The table listed the volume per atom, effective hole mass and band gap of 9 crystals of three elements, calculated with AM05 in SIESTA 5.4.2.

| crystal | structure | volume per atom (Å³) | hole mass (mₑ) | band gap (eV) |
|---|---|---|---|---|
| ScNbO4 | Cmmm | 11.817 | 1.990 | 1.988 |
| Al2TeS2 | I4_1md | 25.215 | 1.721 | 2.560 |
| GeSnO4 | P-42_1m | 11.125 | 1.493 | 0.344 |
| CaCN2 | R-3m | 14.572 | 0.803 | 3.728 |
| MgZnO2 | P4/mmm | 9.620 | 0.738 | 1.640 |
| MgPbS2 | P3m1 | 28.890 | 0.650 | 1.204 |
| Ca3AsCl3 | Pm-3m | 26.599 | 0.381 | 1.826 |
| Al3Sb2As | I-4m2 | 27.391 | 0.180 | 0.966 |
| CsGeCl3 | cubic perovskite | 29.506 | 0.083 | 0.816 |

Of the crystals listed, ScNbO4 had the largest effective hole mass, 1.990 mₑ, and CsGeCl3 had the smallest effective hole mass, 0.083 mₑ. A larger volume per atom mostly went together with a smaller effective hole mass. The tendency did not hold for Al2TeS2 and MgZnO2. With a larger volume per atom (25.215 Å³ against 9.620 Å³), Al2TeS2 nevertheless had the larger effective hole mass of the two (1.721 mₑ against 0.738 mₑ). The 3 crystals that contain oxygen had a mean effective hole mass of 1.407 mₑ, the others a mean of 0.636 mₑ.